The work function, maximum atomic spin moment and density of states near the Fermi level of 8 films with (110) faces that contain iron are listed in the table below. All values were calculated with PBE in GPAW.

<table>
<tr><th>crystal</th><th>crystal structure</th><th>film</th><th>work function (eV)</th><th>max. spin moment of an atom (μB)</th><th>DOS within 0.2 eV of the Fermi level (states/eV per atom)</th></tr>
<tr><td>Fe3C2(110)</td><td>I4/mmm</td><td>6.0 Å</td><td>4.929</td><td>2.28</td><td>0.699</td></tr>
<tr><td>Fe(110)</td><td>–</td><td>8 Å, Fe at the surface</td><td>4.835</td><td>2.54</td><td>1.197</td></tr>
<tr><td>Fe3Co2(110)</td><td>–</td><td>10 Å, Co at the surface</td><td>4.780</td><td>2.56</td><td>0.922</td></tr>
<tr><td>Fe3Si(110)</td><td>Fm-3m</td><td>5.9 Å</td><td>4.774</td><td>2.58</td><td>0.975</td></tr>
<tr><td>Fe3CoB2(110)</td><td>Fmm2</td><td>5.4 Å</td><td>3.950</td><td>2.64</td><td>0.809</td></tr>
<tr><td>Fe4Ni3(110)</td><td>C2/m</td><td>3.9 Å</td><td>4.658</td><td>2.81</td><td>1.067</td></tr>
<tr><td>FeCu3(110)</td><td>P4/mmm</td><td>5.4 Å</td><td>4.458</td><td>2.88</td><td>0.751</td></tr>
<tr><td>FeRh(110)</td><td>CsCl type</td><td>12.8 Å</td><td>4.756</td><td>3.19</td><td>0.896</td></tr>
</table>

The maximum atomic spin moment is largest for FeRh(110) (3.19 μB) and smallest for Fe3C2(110) (2.28 μB). In most cases, the maximum atomic spin moment is smaller where the work function is larger. The tendency does not hold for FeRh(110) and Fe3CoB2(110). With a work function of 4.756 eV, FeRh(110) exceeds Fe3CoB2(110) (3.950 eV), but its maximum atomic spin moment, 3.19 μB, is larger than that of Fe3CoB2(110), 2.64 μB. For Fe3Co2(110) and FeRh(110), the work function is almost identical (4.780 eV against 4.756 eV), whereas the maximum atomic spin moment differs clearly (2.56 μB against 3.19 μB).